The table lists change in volume per atom and density of states near the Fermi level for 9 point defects in crystals that contain carbon. All values were calculated with PBEsol in VASP 6.6.1.

| crystal | crystal structure | defect | change in volume (%) | DOS within 0.4 eV of the Fermi level (states/eV per atom) |
|---|---|---|---|---|
| Ti2CS | P6_3/mmc | Co-doped, cell of 32 atoms | −0.205 | 0.369 |
| TaNbC2 | Pmm2 | O-doped, cell of 32 atoms | −0.346 | 0.696 |
| HfC | I4/mmm | 25% Sc, +0.5% biaxial strain in the (001) plane | 0.065 | 0.266 |
| MoSiC2 | P3m1 | Sb-doped, cell of 48 atoms | 1.588 | 0.414 |
| TiTa2NbC4 | P2/m | 25% B | 2.087 | 0.311 |
| TaSiC2 | P3m1 | 16.7% Al | 1.494 | 0.314 |
| Si3Ge2C | P3m1 | Bi-doped, cell of 24 atoms | 3.426 | 0.185 |
| NbSiC2 | P3m1 | V-doped, cell of 36 atoms | −1.317 | 0.370 |
| SrHfB2C2 | P-3m1 | O-doped, cell of 24 atoms | 4.625 | 0.220 |

- O-doped TaNbC2 has the highest density of states near the Fermi level in the table, 0.696 states/eV per atom. Bi-doped Si3Ge2C has the lowest density of states near the Fermi level, 0.185 states/eV per atom.
- A higher density of states near the Fermi level goes with a smaller change in volume per atom in most cases here.
- Sb-doped MoSiC2 and Co-doped Ti2CS go against this. The density of states near the Fermi level of Sb-doped MoSiC2 is higher, 0.414 states/eV per atom against 0.369 states/eV per atom. Yet its change in volume per atom is larger, 1.588 % against −0.205 %.
- Crystals that contain niobium, 3 of them, have a mean density of states near the Fermi level of 0.459 states/eV per atom. The remaining ones have a mean of 0.295 states/eV per atom.